## Electron mean free path at 300 K, mean nearest-neighbour distance and Poisson's ratio of crystals that contain titanium

PBEsol calculations in the unnamed plane-wave code give the electron mean free path at 300 K, mean nearest-neighbour distance and Poisson's ratio of the 11 crystals that contain titanium listed here.

```
crystal	electron mean free path at 300 K (nm)	mean nearest-neighbour distance (Å)	Poisson's ratio
TiV2Si6 (C222)	13.67	2.487	0.1714
TiWSi2Ge2 (P4mm)	9.54	2.658	0.1889
HfTi2C2N (I4mm)	7.22	2.112	0.1983
ScTiN2 (P4/mmm)	6.36	2.158	0.1990
Zr3Ti3SiGe2 (P-62m)	5.91	2.662	0.2506
ZrTiN (Pmn2_1)	5.33	2.130	0.2741
TiWN (Pmn2_1)	5.26	2.058	0.2726
Ti2VC3 (P-3m1)	5.21	2.107	0.2067
Ti5Ir3 (P4/mmm)	4.89	2.667	0.3561
TiAlIr (I4mm)	3.90	2.615	0.3028
TiMoC (I-4m2)	3.87	2.032	0.2902
```

At 2.667 Å, the mean nearest-neighbour distance of Ti5Ir3 is the largest in the table. At 2.032 Å, that of TiMoC is the smallest. Sorting by mean nearest-neighbour distance leaves the electron mean free path at 300 K without any clear pattern. Similar mean nearest-neighbour distance does not mean similar electron mean free path at 300 K: TiWSi2Ge2 and Ti5Ir3 have 2.658 Å and 2.667 Å, but 9.54 nm and 4.89 nm.